This table contains 9 sheets that contain tellurium together with their interlayer binding energy and mean nearest-neighbour distance, each calculated with rev-vdW-DF2 as implemented in Quantum ESPRESSO.

```
crystal                            form  binding energy of the two layers (J/m²)  mean nearest-neighbour distance (Å)
CoTe2           turned 180°, Te over Te                                     0.41                                2.546
PtTe               parallel, Te over Te                                     0.35                                2.633
GeBi2Te4  parallel, Te over a deeper Te                                     0.33                                3.042
SnTeS              parallel, Te over Te                                     0.31                                2.757
WTe2      turned 180°, Te over a hollow                                     0.28                                2.736
PbBi2Te4           parallel, Te over Bi                                     0.28                                3.144
GaInTe2      parallel, Te over a hollow                                     0.24                                2.706
MoTeSe          turned 180°, Te over Se                                     0.23                                2.606
MoTe2              parallel, Te over Te                                     0.21                                2.731
```

No clear relation between the interlayer binding energy and the mean nearest-neighbour distance is apparent in this table. Of the crystals in the table, PbBi2Te4 has the largest mean nearest-neighbour distance (3.144 Å) and CoTe2 the smallest mean nearest-neighbour distance (2.546 Å).